### Point defects in crystals that contain chlorine: maximum atomic spin moment, maximum shift of a host atom and gap between filled and empty levels

What follows is a table of 11 point defects in crystals that contain chlorine. The maximum atomic spin moment, maximum shift of a host atom and gap between filled and empty levels in it were calculated at the PBE level with GPAW 26.7.0.

| crystal | crystal structure | defect | max. spin moment of an atom (μB) | max. shift of a host atom (Å) | gap between filled and empty levels (eV) |
|---|---|---|---|---|---|
| CsK3Cl4 | Pm-3m | Cl vacancy (next to 6 K), cell of 31 atoms | 0.0 | 0.082 | 0.161 |
| Na2BrCl | R-3m | Cl vacancy, cell of 27 atoms | 0.0 | 0.029 | 0.091 |
| CsRbZrCl6 | F-43m | Cs vacancy, cell of 35 atoms | 0.0 | 0.051 | 0.000 |
| KNaCl2 | R-3m | Na vacancy, cell of 27 atoms | 0.0 | 0.237 | 0.000 |
| K2NaCl3 | P-3m1 | K vacancy, cell of 23 atoms | 0.1 | 0.115 | 0.000 |
| BaCl2 | fluorite | Ba vacancy, cell of 23 atoms | 0.1 | 0.091 | 0.000 |
| NaAgCl2 | P2/m | Na vacancy (site 2 of 2), cell of 23 atoms | 0.1 | 0.228 | 0.000 |
| ZnGeCl6 | – | Zn vacancy, sheet, cell of 31 atoms | 0.1 | 0.080 | 0.067 |
| Li2BrCl | P4/mmm | H interstitial, cell of 33 atoms | 0.2 | 0.396 | 2.012 |
| Cs2PdCl4 | P4/mmm | Cl vacancy, cell of 27 atoms | 0.6 | 0.312 | 0.616 |
| Li2ReCl6 | – | Re vacancy, sheet, cell of 35 atoms | 1.6 | 0.561 | 0.000 |

If you sort by maximum shift of a host atom, the Re vacancy in Li2ReCl6 comes out on top with 0.561 Å and the Cl vacancy in Na2BrCl at the bottom with 0.029 Å. There is a general tendency for the maximum shift of a host atom to be larger when the maximum atomic spin moment is larger, but it is a tendency, not a strict rule. For the Zn vacancy in ZnGeCl6 and the Na vacancy in KNaCl2, the maximum atomic spin moment is 0.1 μB and 0.0 μB, and the maximum shift of a host atom is 0.080 Å and 0.237 Å. Here the crystal with the larger maximum atomic spin moment has the smaller maximum shift of a host atom, against the tendency.